Calculated values of lattice parameter a, band gap and density for 8 crystals of space group F-43m that contain germanium follow. Method: MS2, program: GPAW. Mean atomic mass comes from the formula, not from the calculations.

```
crystal,mean atomic mass (u),a (Å),band gap (eV),density (g/cm³)
SiGeO4,27.45,7.7221,4.464,2.376
Ca2LiGe,39.93,7.2962,0.000,2.732
LiIn2Ge,77.30,6.9738,0.000,6.055
LiCd2Ge,76.10,6.7079,0.000,6.699
LiMg2Ge,32.05,6.6875,0.000,2.847
ZrMnIrGe,102.75,6.1743,0.833,11.598
HfMnIrGe,124.57,6.1397,0.377,14.300
TiMnIrGe,91.91,5.9618,0.588,11.524
```

Crystals with a higher density mostly have a higher mean atomic mass as well. Compare LiCd2Ge with LiIn2Ge: density 6.699 g/cm³ and 6.055 g/cm³, mean atomic mass 76.10 u and 77.30 u. Here the higher density comes with the lower mean atomic mass. Density is mean atomic mass divided by volume per atom. For LiIn2Ge the atoms are heavier than for LiCd2Ge, but the volume per atom is 21.2 Å³ against 18.9 Å³. The larger volume is why LiIn2Ge ends up less dense. HfMnIrGe has the highest density in the table, 14.300 g/cm³, and SiGeO4 the lowest, 2.376 g/cm³.

Some of these crystals exist only on paper, and calculations of this kind do not show which of them can be made.